# Table of minimum direct gaps for crystals that contain gallium

The minimum direct gaps below were calculated for 15 crystals that contain gallium with LDA, using GPAW 26.7.0. The geometries used here were relaxed with PBEsol beforehand. The mean atomic mass follows from the formula alone and was not calculated.

```json
[
  {"crystal": "ScAl2GaO6 (Imm2)", "minimum direct gap (eV)": 2.60, "mean atomic mass (u)": 26},
  {"crystal": "MgScGaO4 (Imma)", "minimum direct gap (eV)": 3.29, "mean atomic mass (u)": 29},
  {"crystal": "Ga2O3 (R-3c)", "minimum direct gap (eV)": 2.92, "mean atomic mass (u)": 37},
  {"crystal": "ScGaCu2O4 (C2/m)", "minimum direct gap (eV)": 1.40, "mean atomic mass (u)": 38},
  {"crystal": "GaAlP2 (R3m)", "minimum direct gap (eV)": 1.76, "mean atomic mass (u)": 40},
  {"crystal": "GaN (R-3m)", "minimum direct gap (eV)": 1.20, "mean atomic mass (u)": 42},
  {"crystal": "GaIn2BN4 (Pm)", "minimum direct gap (eV)": 0.75, "mean atomic mass (u)": 46},
  {"crystal": "GaInO3 (R3c)", "minimum direct gap (eV)": 1.72, "mean atomic mass (u)": 47},
  {"crystal": "LaGaO3 (R-3c)", "minimum direct gap (eV)": 3.72, "mean atomic mass (u)": 51},
  {"crystal": "AlGaIn2S6 (P-6m2)", "minimum direct gap (eV)": 0.26, "mean atomic mass (u)": 52},
  {"crystal": "Al5GaAs6 (P3m1)", "minimum direct gap (eV)": 1.08, "mean atomic mass (u)": 55},
  {"crystal": "GaIn3N4 (C2/m)", "minimum direct gap (eV)": 0.83, "mean atomic mass (u)": 59},
  {"crystal": "Ga2SeS (Pmn2_1)", "minimum direct gap (eV)": 1.66, "mean atomic mass (u)": 63},
  {"crystal": "Ga4InAs2P3 (Cm)", "minimum direct gap (eV)": 0.69, "mean atomic mass (u)": 64},
  {"crystal": "AlGa2As3 (Cm)", "minimum direct gap (eV)": 0.56, "mean atomic mass (u)": 65}
]
```

Of all entries, LaGaO3 has the largest minimum direct gap (3.72 eV) and AlGaIn2S6 the smallest minimum direct gap (0.26 eV). Crystals with a higher mean atomic mass mostly have a smaller minimum direct gap. One exception is LaGaO3 compared with ScGaCu2O4: a higher mean atomic mass (51 u against 38 u), but a larger minimum direct gap (3.72 eV against 1.40 eV).